Point defects in crystals that contain iridium and their calculated maximum shift of a host atom, outward shift of the neighbours and density of states near the Fermi level

Listed below are the maximum shift of a host atom, outward shift of the neighbours and density of states near the Fermi level of 7 point defects in crystals that contain iridium, as calculated using r2SCAN and the VASP code.

| crystal | crystal structure | defect | max. shift of a host atom (Å) | mean outward shift of neighbours (Å) | DOS within 0.4 eV of the Fermi level (states/eV per atom) |
|---|---|---|---|---|---|
| Ti6Al16Ir7 | Fm-3m | Ti-on-Ir antisite (site 2 of 2), cell of 29 atoms | 0.3 | 0.063 | 0.54 |
| Be2AlGaIr4 | R-3m | Ir vacancy (next to 1 Al, 4 Be and 3 Ga), cell of 31 atoms | 0.1 | -0.026 | 0.31 |
| PtIr | R-3m | Ir vacancy, cell of 31 atoms | 0.1 | -0.022 | 1.27 |
| IrWO6 | P4/mmm | W-on-Ir antisite, cell of 32 atoms | 0.0 | 0.002 | 0.37 |
| MgIr2Si | Heusler | Ir-on-Mg antisite, cell of 32 atoms | 0.0 | 0.021 | 0.37 |
| Nb3Ir | Pm-3n | Nb-on-Ir antisite, cell of 32 atoms | 0.0 | 0.020 | 0.70 |
| Ir3RuO8 | Immm | Ru-on-Ir antisite (site 2 of 2), cell of 24 atoms | 0.0 | -0.013 | 0.47 |

The highest density of states near the Fermi level in the table is that of the Ir vacancy in PtIr, at 1.27 states/eV per atom, whereas the Ir vacancy in Be2AlGaIr4, at 0.31 states/eV per atom, has the lowest. A comparison of the maximum shift of a host atom with the density of states near the Fermi level reveals no clear trend for the crystals listed.